Results for point defects in crystals that contain silicon: distance to the site's neighbours and change in volume per atom

Below are 16 point defects in crystals that contain silicon with their distance to the site's neighbours and change in volume per atom, each calculated with MACE-MPA-0 using MACE.

```
crystal    crystal structure                                                             defect  mean distance to neighbours (Å)  change in volume (%)
Si2GeN4                I-42d                                                             25% In                           2.0754                  11.0
SnSiO4                  Cmmm  In-doped, +1% biaxial strain in the (001) plane, cell of 24 atoms                           2.1122                   0.1
SiC                 wurtzite                                                           6.25% Au                           2.1200                   2.1
Co3NiSi8                C2/m                                         As-doped, cell of 36 atoms                           2.3557                   0.7
Si                      Cmcm                                         Mo-doped, cell of 36 atoms                           2.4066                  -0.4
SiGe                  P2_1/m                  6.25% Ga, −1.2% biaxial strain in the (001) plane                           2.4141                   0.3
Si3Ge5                    Cm                                                            8.33% P                           2.4221                  -0.6
SiGeSn                 P-3m1                                                            12.5% P                           2.4601                  -0.2
V3Si                   Pm-3n                                                           12.5% Zn                           2.6262                   0.8
Si2Ge3Sn5                R3m                                         Al-doped, cell of 30 atoms                           2.6556                  -1.3
W2Si3Ge                   Cm                                                             25% Ga                           2.6646                   0.0
CdSiP2                 I-42d                                         Sn-doped, cell of 32 atoms                           2.6649                   0.4
WSi2                  I4/mmm                                                             10% As                           2.6713                   1.5
Si2GeSn                 P3m1                                                           5.56% In                           2.7166                   1.2
HfPtSi                  Pnma                                         In-doped, cell of 24 atoms                           2.8048                   2.7
ThSi                    Pnma                                         La-doped, cell of 32 atoms                           3.1324                   0.3
```

The change in volume per atom ranges from -1.3 % for Al-doped Si2Ge3Sn5 to 11.0 % for Si2GeN4 with 25% In. The table reveals no clear link between the distance to the site's neighbours and the change in volume per atom.